The table lists 12 point defects in crystals that contain iridium with their distance to the site's neighbours and density of states near the Fermi level, calculated with r2SCAN in the unnamed code.

| crystal | crystal structure | defect | mean distance to neighbours (Å) | DOS within 0.4 eV of the Fermi level (states/eV per atom) |
|---|---|---|---|---|
| Ir | fcc | Cr-doped, cell of 27 atoms | 2.667 | 0.814 |
| V3Ir | Pm-3n | Co-doped, cell of 32 atoms | 2.619 | 0.764 |
| TiCo3Ir3Mo | Pm | 16.7% Ru | 2.628 | 0.760 |
| TiIr3 | Cu3Au type | Hf-doped, cell of 32 atoms | 2.769 | 0.707 |
| Ir3Mo | P6_3/mmc | 25% Nb | 2.748 | 0.543 |
| Ti3IrSi4 | Pm | 6.25% Bi | 2.898 | 0.529 |
| PaIr3 | P4/mmm | Ag-doped, +2.4% biaxial strain in the (001) plane, cell of 32 atoms | 2.918 | 0.518 |
| IrO2 | rutile | Ti-doped, cell of 24 atoms | 1.958 | 0.419 |
| ThIrSi3 | I4mm | 16.7% Ga, −2% biaxial strain in the (001) plane | 2.578 | 0.358 |
| HfTiIr2Si4 | Pm | 25% Zn, +2% biaxial strain in the (001) plane | 2.636 | 0.347 |
| Pt3IrSi4 | Pm | 16.7% Ga | 2.699 | 0.230 |
| Al3Ir | P6_3/mmc | 5.56% Pt | 2.694 | 0.200 |

Of all entries, the density of states near the Fermi level is highest for Cr-doped Ir, at 0.814 states/eV per atom, and lowest for Al3Ir with 5.56% Pt, at 0.200 states/eV per atom. The distance to the site's neighbours is of no clear help in judging the density of states near the Fermi level for these crystals.

A mean density of states near the Fermi level of 0.366 states/eV per atom is found for the 4 crystals that contain silicon, against 0.591 states/eV per atom for the rest. A clear difference in the density of states near the Fermi level (0.764 states/eV per atom against 0.347 states/eV per atom) is found between Co-doped V3Ir and HfTiIr2Si4 with 25% Zn, despite almost equal distances to the site's neighbours (2.619 Å against 2.636 Å).